The maximum gap near the Fermi level and substitution energy below are computed values. We got them with r2SCAN in GPAW, for 14 point defects in crystals that contain sulfur.

```
crystal	crystal structure	defect	max. gap near the Fermi level (eV)	substitution energy (eV)
CuBS2	I-42d	Be-doped, cell of 32 atoms	2.0	-1.18
ZnS	P6_3mc	Te-doped, cell of 32 atoms	2.2	1.45
Cd4Te2SeS	R3m	Al-doped, cell of 32 atoms	0.4	0.64
Al2CdSO3	R-3m	In-doped, cell of 28 atoms	1.5	0.42
AlTlS2	P6_3/mmc	In-doped, cell of 32 atoms	0.4	1.33
Hf3Se5S	–	As-doped, sheet, cell of 36 atoms	0.9	2.76
BeS	zinc blende	Ge-doped, cell of 54 atoms	1.4	5.95
Cd3SeS2	P3m1	As-doped, cell of 36 atoms	0.9	2.15
Al2Hg3S6	R3	Mg-doped, cell of 33 atoms	1.6	0.75
MgZn5Te3S3	P3m1	Se-doped, cell of 36 atoms	1.0	0.08
CdZnS2	P-4m2	Al-doped, cell of 32 atoms	1.9	0.39
HfTiS4	Pc	Cl-doped, cell of 24 atoms	0.5	-0.57
MnS	R-3m	Sb-doped, cell of 28 atoms	0.9	3.68
CuInS2	I-42d	Ag-doped, cell of 32 atoms	0.4	1.81
```

Now group them. Crystals that contain zinc: 3 of them, mean maximum gap near the Fermi level 1.7 eV. All the others: mean maximum gap near the Fermi level 1.0 eV. Compare the substitution energy with the maximum gap near the Fermi level. There's no clear pattern in this table. All defects here carry no charge. The energies assume atoms are exchanged with the pure elements.